# Calculated net spin moments per atom for crystals that contain rhodium

In this section we compare 17 crystals that contain rhodium. With PBE in Quantum ESPRESSO, we calculate their net spin moments per atom, which the table lists. The mean atomic mass does not come from the calculations. It follows directly from the chemical formula.

| crystal | structure | net moment per atom (μB) | mean atomic mass (u) |
|---|---|---|---|
| Fe3Co2Rh | Pmma | 2.2 | 65 |
| FeRh | CsCl type | 2.1 | 79 |
| Fe3RhN | Pm-3m | 1.8 | 57 |
| CoRh | CsCl type | 1.6 | 81 |
| Co9Rh2Ir | P-62m | 1.4 | 77 |
| Ga2Fe3Co3Rh2 | P4mm | 1.4 | 69 |
| Co2Rh | P-6m2 | 1.4 | 74 |
| Fe2Rh2N | P4/mmm | 1.3 | 66 |
| Fe2CoNiPt3Rh | Pm | 1.3 | 115 |
| FeNi2Rh | P3m1 | 1.2 | 69 |
| Co2PtRh | R-3m | 1.2 | 104 |
| CoRh | P4/mmm | 0.9 | 81 |
| FePdRh2 | P4mm | 0.7 | 92 |
| ScFeRh | Imma | 0.7 | 68 |
| Al5Co3Rh2 | P-6m2 | 0.6 | 52 |
| Cu2PdRh3 | P-62m | 0.3 | 90 |
| Al4Co2NiRh | P4/mmm | 0.1 | 48 |

For this set of crystals, knowing the mean atomic mass tells us little about the net spin moment per atom. Of all the crystals here, Fe3Co2Rh shows the largest net spin moment per atom, at 2.2 μB, while Al4Co2NiRh shows the smallest net spin moment per atom, at 0.1 μB. Fe3Co2Rh and Fe2Rh2N have nearly the same mean atomic mass (65 u and 66 u), but their net spin moments per atom differ clearly (2.2 μB and 1.3 μB).